Computed degree of spin polarisation near the Fermi level, maximum atomic spin moment, density and volume per atom for crystals that contain hafnium

In this section I turn to 7 crystals that contain hafnium. Their degree of spin polarisation near the Fermi level, maximum atomic spin moment, density and volume per atom, as listed below, come from calculations with r2SCAN that I carried out in GPAW.

| crystal | structure | degree of spin polarisation (%) | max. spin moment of an atom (μB) | density (g/cm³) | volume per atom (Å³) |
|---|---|---|---|---|---|
| Sr2HfRuO6 | C2/m | 100 | 1.48 | 7.087 | 12.90 |
| Sr2HfRuO6 | I4/m | 100 | 1.47 | 7.089 | 12.90 |
| HfVO4 | P4/mmm | 100 | 1.08 | 8.229 | 9.87 |
| HfCrC2 | R-3m | 73 | 2.12 | 9.856 | 10.72 |
| HfCoSi | half-Heusler | 67 | 0.59 | 9.193 | 15.99 |
| HfFeIr6 | Fm-3m | 32 | 3.32 | 19.597 | 14.70 |
| HfCrN2 | P-3m1 | 27 | 2.40 | 10.081 | 10.64 |

There is a tendency, though not a strict one, for the degree of spin polarisation near the Fermi level to decrease as the density increases. A counterexample: HfCrC2 (density 9.856 g/cm³, degree of spin polarisation near the Fermi level 73 %) and HfCoSi (density 9.193 g/cm³, degree of spin polarisation near the Fermi level 67 %). The density of HfCrC2 is higher, yet its degree of spin polarisation near the Fermi level is higher. Among the crystals that contain oxygen, of which there are 3, the degree of spin polarisation near the Fermi level averages 100 %, while among the rest it averages 50 %.